**Mean nearest-neighbour distance, work function and surface energy across films that contain nitrogen**

Here are 12 films that contain nitrogen. Their mean nearest-neighbour distance, work function and surface energy were calculated with PBE in VASP 6.6.1.

| crystal | crystal structure | film | mean nearest-neighbour distance (Å) | work function (eV) | surface energy (J/m²) |
|---|---|---|---|---|---|
| B4AsPN2(11-20) | P3m1 | 4.4 Å | 1.6104 | 5.161 | −0.02 |
| TiNbN2(001) | I4_1/amd | 6.5 Å | 2.0865 | 2.877 | 1.27 |
| Zr2NbN3(010) | Immm | 4.5 Å | 2.2228 | 2.635 | 1.31 |
| YSc5N6(100) | C2/m | 20.6 Å | 2.2396 | 3.786 | 1.32 |
| HfWN2(11-20) | P-6m2 | 8.9 Å | 2.1136 | 4.016 | 1.64 |
| HfTiN(100) | Pmn2_1 | 4.7 Å | 2.0257 | 3.481 | 2.35 |
| GaAlN2(11-20) | R-3m | 4.4 Å | 2.0282 | 4.529 | 2.55 |
| YSc2N3(10-10) | P-3m1 | 8.5 Å | 2.1090 | 3.682 | 2.85 |
| TaNbN2(100) | Imm2 | 7.4 Å | 2.1474 | 4.229 | 2.94 |
| Sc5InN6(010) | C2/m | 4.8 Å | 2.2183 | 3.466 | 2.95 |
| Ta2N(10-10) | CdI2 type | 13.4 Å | 2.1452 | 4.008 | 3.00 |
| VN(11-20) | WC type | 8.2 Å | 1.9960 | 4.091 | 3.22 |

At 3.22 J/m², the surface energy of VN(11-20) is the highest here. The surface energy of B4AsPN2(11-20), −0.02 J/m², is the lowest. I see no consistent link between the surface energy and the work function in these data. With almost equal surface energy (1.31 J/m² and 1.32 J/m²), Zr2NbN3(010) and YSc5N6(100) still differ clearly in work function (2.635 eV and 3.786 eV).